### Volume per atom and maximum zone-centre phonon frequency without LO shift of crystals of the ReO3 type from calculation

The following table gives the volume per atom and maximum zone-centre phonon frequency without LO shift for 6 crystals of the ReO3 type. These values come from r2SCAN calculations carried out in VASP 6.6.1.

```
crystal  volume per atom (Å³)  max. phonon at Γ, no LO shift (cm⁻¹)
ReO3                     13.4                                 692.7
MoO3                     13.6                                 527.7
Cu3N                     13.7                                 675.0
Au3N                     19.7                                 445.5
WS3                      25.3                                 355.6
WSe3                     29.5                                 230.3
```

The volume per atom is largest for WSe3 (29.5 Å³) and smallest for ReO3 (13.4 Å³). The maximum zone-centre phonon frequency without LO shift mostly decreases as the volume per atom increases. The trend does not hold for Cu3N and MoO3. Although the volume per atom of Cu3N is larger (13.7 Å³ compared with 13.6 Å³), its maximum zone-centre phonon frequency without LO shift is higher, at 675.0 cm⁻¹ against 527.7 cm⁻¹.